Comparing crystals of space group P4/mmm by density and volume per atom

For 16 crystals of space group P4/mmm, the table gives the density and volume per atom as calculated with PBE. The calculations were run in the unnamed code.

| crystal | density (g/cm³) | volume per atom (Å³) |
|---|---|---|
| AlH2 | 1.95 | 8.24 |
| CoSi | 6.73 | 10.74 |
| Nb2B3C | 4.97 | 12.83 |
| Ce3HfO8 | 7.78 | 12.92 |
| SrTaO2 | 8.45 | 14.77 |
| Ti3Al3Cu2 | 4.87 | 15.00 |
| Zr2PdSi4Ge | 5.93 | 16.59 |
| B2SbP3 | 3.75 | 17.42 |
| Bi2BrClO4 | 6.92 | 17.91 |
| Be3Cd2S | 4.34 | 18.09 |
| Ge3P4 | 4.41 | 18.37 |
| Ga7As | 6.06 | 19.30 |
| LiHgS | 5.86 | 22.63 |
| Al5As | 2.19 | 26.54 |
| HfMoTe5 | 7.41 | 29.20 |
| Zr4PdGe | 4.80 | 31.39 |

The highest density in the table belongs to SrTaO2 (8.45 g/cm³), and the lowest to AlH2 (1.95 g/cm³). There is no clear connection here between the density and the volume per atom. A density in g/cm³ is found by taking the mean atomic mass in u, dividing it by the volume per atom in Å³, and multiplying by 1.6605. If only the 3 crystals that contain aluminium are considered, the mean density is 3.00 g/cm³. The remaining crystals give a mean of 5.95 g/cm³. Compare Ti3Al3Cu2 and Zr4PdGe: the density is nearly equal (4.87 g/cm³ and 4.80 g/cm³), yet the volume per atom differs clearly (15.00 Å³ and 31.39 Å³).